The following table holds calculated degree of spin polarisation near the Fermi level, maximum atomic spin moment and Fermi velocity for 6 crystals that contain germanium. The calculations used PBE and were run in Quantum ESPRESSO. The geometries come from an earlier relaxation with PBEsol. The mean atomic mass is not a result of the calculations but follows directly from the formula.

```
crystal      structure  degree of spin polarisation (%)  mean atomic mass (u)  max. spin moment of an atom (μB)  mean Fermi velocity (×10⁵ m/s)
MnNiAuGe         F-43m                            13.97                    96                             3.689                            4.87
MnNiPtGe         F-43m                            18.47                    95                             3.557                            4.82
RuGe2           I4/mmm                            22.99                    82                             0.234                            3.80
MnNiRuGe         F-43m                            33.93                    72                             3.300                            3.05
NiReGe    half-Heusler                            35.42                   106                             0.706                            1.62
MnCoNiGe         F-43m                            45.66                    61                             3.198                            3.00
```

As a tendency, the Fermi velocity is lower in those crystals whose degree of spin polarisation near the Fermi level is higher. The tendency does not hold for MnCoNiGe and NiReGe. Although MnCoNiGe has a higher degree of spin polarisation near the Fermi level (45.66 %, compared with 35.42 %), its Fermi velocity is higher: 3.00 ×10⁵ m/s against 1.62 ×10⁵ m/s.